For 6 crystals that contain lithium we compute the density, mean nearest-neighbour distance and formation energy with MACE-MPA-0 in MACE. The table gives the values.

| crystal | structure | density (g/cm³) | mean nearest-neighbour distance (Å) | formation energy (eV/atom) |
|---|---|---|---|---|
| LiAlO2 | I4_1/amd | 3.4 | 1.909 | -2.814 |
| CsLiSO4 | P6_3 | 3.3 | 1.804 | -2.055 |
| LiCrAsCl | P3m1 | 3.8 | 2.512 | -0.668 |
| LiPS2 | P-3m1 | 2.5 | 2.530 | -0.383 |
| LiCd2P2 | I4/mmm | 4.7 | 2.646 | -0.080 |
| Li3Mg2 | C2/m | 1.1 | 2.958 | -0.035 |

The largest value of the formation energy belongs to Li3Mg2 (-0.035 eV/atom) and the smallest to LiAlO2 (-2.814 eV/atom). In most cases a larger mean nearest-neighbour distance comes with a higher formation energy. LiAlO2 departs from this tendency. Its mean nearest-neighbour distance is larger than that of CsLiSO4 (1.909 Å against 1.804 Å), but its formation energy is lower (-2.814 eV/atom against -2.055 eV/atom).